## Table of band gaps for crystals that contain gallium

Listed here are 6 crystals that contain gallium with their band gaps. The values were calculated with SCAN, using VASP 6.6.1. The crystal structures had previously been relaxed with PBEsol. The mean atomic mass requires no calculation beyond the formula itself.

```
crystal	structure	band gap (eV)	mean atomic mass (u)
Ga2PN	P3m1	0.00	46.11
Ga3InSb2As2	Cm	0.00	89.67
Ti2GaTlS6	Pmm2	0.38	56.22
GaAlSb2	R3m	0.38	85.06
Al2GaInS6	R3	2.23	43.09
ZnAlGaO4	R3m	2.41	32.30
```

A mean band gap of 1.67 eV is found for the 3 crystals that contain aluminium, and one of 0.13 eV for the remainder. Crystals with a larger band gap tend to have a lower mean atomic mass, although the relation is not strict. Compared with Ga2PN, GaAlSb2 has the larger band gap (0.38 eV against 0.00 eV) and yet the higher mean atomic mass (85.06 u against 46.11 u).